The table below lists the shear modulus and effective electron mass of 15 crystals that contain oxygen, as calculated with vdW-DF-C09 in SIESTA. These calculations say nothing about whether each crystal can be made. Some of the crystals considered exist only on paper.

\begin{tabular}{lrrr}
\hline
crystal & structure & shear modulus (GPa) & electron mass (mₑ) \\
\hline
ScAlBi2O6 & R3 & 56.21 & 1.18 \\
Li2VSbO6 & R-3 & 95.76 & 1.02 \\
Li2SbPO6 & R-3 & 103.76 & 0.65 \\
Si2CO6 & C2 & 57.03 & 0.58 \\
TaCuO3 & R-3c & 71.20 & 0.56 \\
Sr2SiO4 & I4/mmm & 87.19 & 0.54 \\
LaScO3 & P-6m2 & 35.14 & 0.51 \\
YGaO3 & cubic perovskite & 109.81 & 0.48 \\
LuGaO3 & cubic perovskite & 106.55 & 0.47 \\
Sr2PbO4 & I4/mmm & 54.20 & 0.39 \\
Ca2SO & P4/mmm & 54.69 & 0.38 \\
MgCdH4O4 & C2/m & 37.60 & 0.35 \\
ScAlIn2O6 & R3 & 74.35 & 0.29 \\
SnPbO2 & P4/nmm & 17.71 & 0.27 \\
HfTiPb2O6 & P4/mmm & 97.75 & 0.27 \\
\hline
\end{tabular}

If the crystals are sorted by shear modulus, the values of effective electron mass show no recognisable trend.